Here we have 10 films that contain oxygen. For each one the table gives the minimum direct gap, electron affinity and ionisation energy. These are calculated values, from r2SCAN runs in the unnamed code. Before these calculations, each structure was relaxed with PBEsol.

```json
[
  {"crystal": "CdSnO3(11-20)", "crystal structure": "R-3", "film": "5.5 Å", "minimum direct gap (eV)": 1.9, "electron affinity (eV)": 5.100, "ionisation energy (eV)": 6.94},
  {"crystal": "ScGa2InO6(100)", "crystal structure": "–", "film": "13 Å, Sc at the surface", "minimum direct gap (eV)": 3.1, "electron affinity (eV)": 3.671, "ionisation energy (eV)": 6.73},
  {"crystal": "ScGaO3(11-20)", "crystal structure": "R3c", "film": "7.7 Å", "minimum direct gap (eV)": 3.5, "electron affinity (eV)": 3.550, "ionisation energy (eV)": 7.01},
  {"crystal": "ScInO3(11-20)", "crystal structure": "R3c", "film": "5.4 Å", "minimum direct gap (eV)": 2.7, "electron affinity (eV)": 3.505, "ionisation energy (eV)": 6.17},
  {"crystal": "Ta2O5(010)", "crystal structure": "Pmmn", "film": "6.5 Å", "minimum direct gap (eV)": 3.5, "electron affinity (eV)": 3.457, "ionisation energy (eV)": 5.89},
  {"crystal": "Bi2SeO2(100)", "crystal structure": "I4/mmm", "film": "7.7 Å", "minimum direct gap (eV)": 1.9, "electron affinity (eV)": 3.272, "ionisation energy (eV)": 4.99},
  {"crystal": "HfSiO4(100)", "crystal structure": "Pmn2_1", "film": "4.5 Å", "minimum direct gap (eV)": 3.6, "electron affinity (eV)": 3.218, "ionisation energy (eV)": 6.72},
  {"crystal": "CdTiO3(10-11)", "crystal structure": "R-3", "film": "4.3 Å", "minimum direct gap (eV)": 3.2, "electron affinity (eV)": 3.206, "ionisation energy (eV)": 6.08},
  {"crystal": "NaCoO2(11-20)", "crystal structure": "R-3m", "film": "8.7 Å", "minimum direct gap (eV)": 0.5, "electron affinity (eV)": 3.035, "ionisation energy (eV)": 3.51},
  {"crystal": "LaLuY2O6(11-20)", "crystal structure": "P3m1", "film": "3.7 Å", "minimum direct gap (eV)": 3.4, "electron affinity (eV)": 1.391, "ionisation energy (eV)": 4.67}
]
```

In this set, CdSnO3(11-20) has the largest electron affinity: 5.100 eV. LaLuY2O6(11-20) lies at the other end, with 1.391 eV. There is a trend here. As the ionisation energy goes up, the electron affinity tends to go up too. Expect some exceptions.

Not every pair follows the trend. For HfSiO4(100) the ionisation energy is 6.72 eV and the electron affinity is 3.218 eV. For Ta2O5(010) they are 5.89 eV and 3.457 eV. So HfSiO4(100) has the higher ionisation energy, but its electron affinity is smaller. CdTiO3(10-11) and Bi2SeO2(100) likewise go against the tendency. With 6.08 eV, CdTiO3(10-11) has a higher ionisation energy than Bi2SeO2(100), which has 4.99 eV. But the electron affinity of CdTiO3(10-11) is smaller: 3.206 eV, compared with 3.272 eV for Bi2SeO2(100). Look at one pair: CdSnO3(11-20) and ScGaO3(11-20). The ionisation energy hardly differs (6.94 eV, 7.01 eV). The electron affinity differs a good deal (5.100 eV, 3.550 eV).